### Computed longitudinal speed of sound, Poisson's ratio and density of crystals of space group Cm

This table gives computed longitudinal speed of sound, Poisson's ratio and density for 8 crystals of space group Cm. The calculations used SevenNet-0 as implemented in SevenNet.

| crystal | longitudinal speed of sound (km/s) | Poisson's ratio | density (g/cm³) |
|---|---|---|---|
| W2MoSi5Ge | 5.6 | 0.367 | 8.9 |
| Al3GaS6 | 6.3 | 0.305 | 3.0 |
| In2Se2S | 2.5 | 0.239 | 4.6 |
| In2Cd3GeO8 | 4.8 | 0.386 | 6.4 |
| MgZn4O5 | 6.0 | 0.360 | 4.9 |
| Mg2ZnCd2O5 | 5.5 | 0.362 | 4.9 |
| Y2Sc2ZrHfO10 | 6.7 | 0.345 | 4.9 |
| MgGeO3 | 6.0 | 0.292 | 4.3 |

- We observe a positive trend between the Poisson's ratio and the density. Exceptions may occur.
- An exception appears for Al3GaS6 and In2Se2S. Their Poisson's ratios are 0.305 and 0.239, so the Poisson's ratio of Al3GaS6 is higher. Their densities are 3.0 g/cm³ and 4.6 g/cm³, so the density of Al3GaS6 is lower.
- For the 3 crystals that contain germanium, the density averages 6.5 g/cm³. For the others, it averages 4.5 g/cm³.
- A similar Poisson's ratio does not imply a similar density here. W2MoSi5Ge and Mg2ZnCd2O5 have Poisson's ratios of 0.367 and 0.362 but densities of 8.9 g/cm³ and 4.9 g/cm³.